We calculated the density of states near the Fermi level and mean nearest-neighbour distance of 10 crystals of two elements with RPBE, using SIESTA, and collected the results in this table.

| crystal | structure | DOS within 0.2 eV of the Fermi level (states/eV per atom) | mean nearest-neighbour distance (Å) |
|---|---|---|---|
| Zr2Ag | I4/mmm | 0.637 | 3.08 |
| Hf2Cu | I4/mmm | 0.504 | 2.88 |
| CaN2 | I4/mmm | 0.489 | 1.65 |
| SrSi2 | I4_1/amd | 0.326 | 2.65 |
| Hf2Cu | cubic Laves | 0.906 | 3.00 |
| RuMo | R-3m | 1.063 | 2.77 |
| GaAs | NiAs type | 0.479 | 2.75 |
| Si2C | P3m1 | 0.179 | 1.98 |
| Si3C | Imm2 | 0.110 | 2.01 |
| Si2Pb | P3m1 | 0.102 | 2.56 |

Crystals with a higher density of states near the Fermi level tend to have a larger mean nearest-neighbour distance as well. CaN2 doesn't follow this tendency: its density of states near the Fermi level is higher than that of Si2Pb (0.489 states/eV per atom against 0.102 states/eV per atom), yet its mean nearest-neighbour distance is smaller (1.65 Å against 2.56 Å). RuMo comes out on top for density of states near the Fermi level with 1.063 states/eV per atom, while Si2Pb sits at the bottom with 0.102 states/eV per atom. On average, the density of states near the Fermi level is 0.179 states/eV per atom for the 4 crystals that contain silicon and 0.680 states/eV per atom for the rest.